## Crystals that contain tantalum: mean nearest-neighbour distance and density

Listed here are mean nearest-neighbour distance and density for 9 crystals that contain tantalum. They were obtained from calculations with VASP 6.6.1 at the MS-PBEl level.

```
crystal           mean nearest-neighbour distance (Å)  density (g/cm³)
TaB2 (P6/mmm)                                    2.00            12.28
ScTaO4 (Cmmm)                                    2.01             6.60
Ta2VCN2 (Pm)                                     2.06            11.49
Ta3NbB4 (Pm-3m)                                  2.29            11.72
TaNb3B4 (Pm-3m)                                  2.30             8.61
TiTaAl6 (P4/mmm)                                 2.72             5.11
TaNbAl6 (P4/nmm)                                 2.72             5.70
TaAl3 (I4/mmm)                                   2.72             6.88
TaAl6Cu (P4/mmm)                                 2.76             5.45
```

There is a tendency for the mean nearest-neighbour distance to be smaller in crystals whose density is higher, with some exceptions. A counterexample is Ta3NbB4 against ScTaO4: its density is higher (11.72 g/cm³ against 6.60 g/cm³), but its mean nearest-neighbour distance of 2.29 Å is larger than the 2.01 Å of ScTaO4. Of the crystals listed, TaAl6Cu has the largest mean nearest-neighbour distance, at 2.76 Å, and TaB2 the smallest, at 2.00 Å.